## Table of elastic constant C12, band gap, mean nearest-neighbour distance and elastic constant C13 for crystals of space group P-3m1

The table lists the elastic constant C12, band gap, mean nearest-neighbour distance and elastic constant C13 of 8 crystals of space group P-3m1, calculated with LDA in VASP 6.6.1.

| crystal | C12 (GPa) | band gap (eV) | mean nearest-neighbour distance (Å) | C13 (GPa) |
|---|---|---|---|---|
| Ba2TiNbS6 | 40.69 | 0.000 | 2.60 | 26 |
| Sc2VN3 | 145.68 | 0.000 | 2.13 | 150 |
| Sc2AlN3 | 133.10 | 0.188 | 2.14 | 109 |
| ScInCu2O4 | 83.00 | 0.899 | 1.88 | 122 |
| K2PdC2 | 22.21 | 1.346 | 2.06 | 13 |
| Cs2PdC2 | 22.82 | 1.553 | 2.18 | 12 |
| Mg2CdO3 | 99.92 | 2.208 | 2.13 | 102 |
| MgBe2N2 | 76.30 | 4.151 | 1.83 | 74 |

The elastic constant C12 ranges from 22.21 GPa for K2PdC2 to 145.68 GPa for Sc2VN3. Crystals with a higher elastic constant C13 tend to have a higher elastic constant C12. Counter to this, ScInCu2O4 combines a higher elastic constant C13 than Sc2AlN3 (122 GPa against 109 GPa) with a lower elastic constant C12 (83.00 GPa against 133.10 GPa). Within the table, the 3 crystals that contain scandium show a mean elastic constant C12 of 120.59 GPa, compared with 52.39 GPa for those that do not.